# Crystals that contain iridium: maximum zone-centre phonon frequency without LO shift and density

This table brings together 7 crystals that contain iridium and reports their maximum zone-centre phonon frequency without LO shift and density, which we compute with LDA in GPAW.

```
crystal,structure,"max. phonon at Γ, no LO shift (cm⁻¹)",density (g/cm³)
TiIrSb,half-Heusler,233.90,10.828
Al2Ir,I4/mmm,452.87,9.830
V3Ir,Pm-3n,337.20,11.091
YIr,CsCl type,150.43,12.387
NbIr,P4/mmm,210.11,15.570
Al2CuIr,P4/mmm,406.53,9.956
Al2CuIr,P-6m2,358.59,9.547
```

The table shows a tendency for the density to decrease as the maximum zone-centre phonon frequency without LO shift increases. One exception involves Al2Ir and Al2CuIr (P-6m2). Although Al2Ir has the higher maximum zone-centre phonon frequency without LO shift, with 452.87 cm⁻¹ against 358.59 cm⁻¹, its density of 9.830 g/cm³ is higher than that of Al2CuIr (P-6m2), 9.547 g/cm³.

Volumes from LDA are usually slightly smaller than measured ones, which makes the densities slightly too high.